# Exercise: volume per atom and density for a set of crystals of space group P4/mmm that contain sulfur

We calculated the volume per atom and density for 11 crystals of space group P4/mmm that contain sulfur with r2SCAN in VASP. The results are given in the table. Whether all of these crystals can actually be made was not settled by the calculations, and some of them exist only on paper.

| crystal | volume per atom (Å³) | density (g/cm³) |
|---|---|---|
| ScAs2S4I | 27.33 | 3.417 |
| MgZn3P2S | 18.60 | 4.011 |
| Mg3SnTe2S2 | 24.22 | 4.378 |
| BaTiS2O | 19.26 | 4.574 |
| KCu4S3 | 17.27 | 4.682 |
| GaInS2 | 20.26 | 5.096 |
| MgPbS2 | 22.82 | 5.379 |
| SnPbSeS | 27.05 | 6.707 |
| SnPb3S4 | 26.21 | 6.879 |
| ZnPbTeS | 25.68 | 6.987 |
| CuPtS2 | 15.23 | 8.798 |

Knowing the density of a crystal in this set did not tell us much about its volume per atom. Density follows from two quantities: the mean atomic mass and the volume per atom. Dividing the first, in u, by the second, in Å³, and multiplying by 1.6605 gives the density in g/cm³. Of all entries, CuPtS2 had the highest density (8.798 g/cm³) and ScAs2S4I the lowest density (3.417 g/cm³). Averaged over the 4 crystals that contain lead, the density was 6.488 g/cm³. The remaining crystals averaged 4.994 g/cm³.